Calculated ionisation energy, minimum direct gap and electron affinity of films with (010) faces

The table brings together 12 films with (010) faces and their ionisation energy, minimum direct gap and electron affinity, every figure the result of a calculation with HSE06@PBE, run in GPAW. The structures used here come from an earlier relaxation with PBEsol, a different method from the one used for the values.

```
crystal,crystal structure,film,ionisation energy (eV),minimum direct gap (eV),electron affinity (eV)
SrF2(010),Pnma,7.5 Å,9.061,8.1,1.0
ZrHfO4(010),Pc,10.1 Å,8.234,5.3,3.0
Li3AlGa2O6(010),C2/m,13.0 Å,7.069,4.4,2.6
LiC(010),Immm,21.7 Å,7.183,4.1,3.2
AlBN2(010),Pmc2_1,15.0 Å,6.127,3.3,2.9
GaAl3N4(010),Cm,4.7 Å,6.292,3.1,3.2
GeSnO4(010),Cmmm,13.1 Å,8.787,2.6,6.3
AlGaS3(010),Cm,7.2 Å,6.209,2.5,3.7
AgBi2S3Br(010),P2_1/m,8.0 Å,5.875,1.8,4.1
GaInN2(010),Cm,5.0 Å,6.163,1.7,4.5
Si3Ge(010),Imm2,"12.8 Å, H-capped",4.737,1.3,3.6
Ge3TeSeS(010),Cm,5.9 Å,4.951,1.1,4.0
```

- For electron affinity, GeSnO4(010) sits at the upper end of the table with 6.3 eV and SrF2(010) at the lower end with 1.0 eV.
- Where the minimum direct gap is larger, the electron affinity is usually smaller.
- The trend is not without exceptions. The minimum direct gap of GeSnO4(010) is larger than that of Si3Ge(010), 2.6 eV compared with 1.3 eV, but the electron affinity of GeSnO4(010) is larger: 6.3 eV against 3.6 eV.
- The 3 crystals that contain germanium have a mean electron affinity of 4.6 eV, against 3.1 eV for the rest.